# Results for crystals of space group Pm-3m that contain oxygen: lattice parameter a and formation energy

Here are 11 crystals of space group Pm-3m that contain oxygen with their lattice parameter a and formation energy, calculated with SevenNet-0 using SevenNet 0.13.0. The mean atomic mass in the table is not a calculated result. It follows directly from the formula.

```
crystal  a (Å)  formation energy (eV/atom)  mean atomic mass (u)
Sr3InO   5.213                       -1.40                  78.7
Ba3SnO   5.524                       -1.46                 109.3
Ba3GeO   5.473                       -1.33                 100.1
Li3BrO   3.997                       -1.73                  23.3
Ca3ZnO4  4.720                       -2.53                  31.2
Ca3SnO   4.842                       -1.67                  51.0
NbO      4.264                       -1.97                  54.5
Ba3SiO   5.461                       -1.21                  91.2
Eu3GaO   4.965                       -1.37                 108.3
Ca3PbO   4.883                       -1.57                  68.7
Li3ClO   3.903                       -1.83                  14.5
```

On the whole, the lattice parameter a rises with the formation energy in this table. Li3BrO and Ca3ZnO4 go the other way. The formation energy is -1.73 eV/atom for Li3BrO and -2.53 eV/atom for Ca3ZnO4, so higher for Li3BrO, but the lattice parameter a of Li3BrO is smaller, 3.997 Å against 4.720 Å. The highest formation energy belongs to Ba3SiO (-1.21 eV/atom), while Ca3ZnO4 has the lowest (-2.53 eV/atom). With one element moving down its group, as in Ba3SiO -1.21 eV/atom, Ba3GeO -1.33 eV/atom, Ba3SnO -1.46 eV/atom, the formation energy falls throughout.